## Calculated densities of crystals of two elements

We calculated the densities of 11 crystals of two elements. The method was PBEsol. The calculations ran in VASP. The mean atomic mass is not a result of the calculations. It follows from the formula.

```
crystal             density (g/cm³)  mean atomic mass (u)
Ti3Cd (Cu3Au type)              6.2                    64
SnO2 (rutile)                   6.8                    50
BaS (P6_3/mmc)                  3.6                    85
CdSe (P2_1)                     5.6                    96
MnSn3 (Cu3Au type)              8.2                   103
InPt3 (Cu3Au type)             18.3                   175
MgO2 (Pa-3)                     3.3                    19
CdF2 (fluorite)                 6.4                    50
HfSi7 (P-43m)                   3.6                    47
MoTe2 (Pmn2_1)                  7.8                   117
InSe (P2/m)                     6.2                    97
```

The density and the mean atomic mass tend to rise together. There may be exceptions. An exception is SnO2. Its density of 6.8 g/cm³ is higher than the 5.6 g/cm³ of CdSe. Its mean atomic mass of 50 u is lower than the 96 u of CdSe. CdSe is less dense than SnO2 even with heavier atoms. Density is the mean atomic mass divided by the volume per atom. The volume per atom is 28.31 Å³ for CdSe and 12.20 Å³ for SnO2. The volume difference is what makes CdSe less dense. InPt3 has the highest density, with 18.3 g/cm³. MgO2 has the lowest, with 3.3 g/cm³.